Here we look at 8 crystals of four elements. Their maximum zone-centre phonon frequency without LO shift and mean nearest-neighbour distance, given in the table, come from calculations with SevenNet-0 carried out in SevenNet. Only the mean atomic mass does not stem from the calculations, since the formula already determines it.

| crystal | max. phonon at Γ, no LO shift (cm⁻¹) | mean atomic mass (u) | mean nearest-neighbour distance (Å) |
|---|---|---|---|
| ScMn2AlAs (I4mm) | 342.20 | 51.3 | 2.5156 |
| PdPt3Si2Ge2 (Pm) | 344.96 | 111.6 | 2.4460 |
| Li2Mg2PN (R3m) | 498.38 | 17.9 | 2.2698 |
| AlMo4P2C (P-3m1) | 585.53 | 60.6 | 2.3428 |
| Sr2NbSnO6 (I4/m) | 631.69 | 48.3 | 2.1857 |
| BaHf2PbO6 (Pmm2) | 699.64 | 79.8 | 2.1993 |
| HfTi2VO8 (C2/m) | 738.92 | 37.8 | 1.9652 |
| LaTaPb2O6 (Amm2) | 789.73 | 83.0 | 2.0864 |

Broadly speaking, the crystals with a larger mean nearest-neighbour distance are those with a lower maximum zone-centre phonon frequency without LO shift, though the link is a tendency rather than a rule. AlMo4P2C and Li2Mg2PN go against this tendency. AlMo4P2C has the larger mean nearest-neighbour distance (2.3428 Å against 2.2698 Å), yet its maximum zone-centre phonon frequency without LO shift is higher: 585.53 cm⁻¹ against 498.38 cm⁻¹. Of all the crystals in the table, ScMn2AlAs has the largest mean nearest-neighbour distance, 2.5156 Å, and HfTi2VO8 the smallest, 1.9652 Å.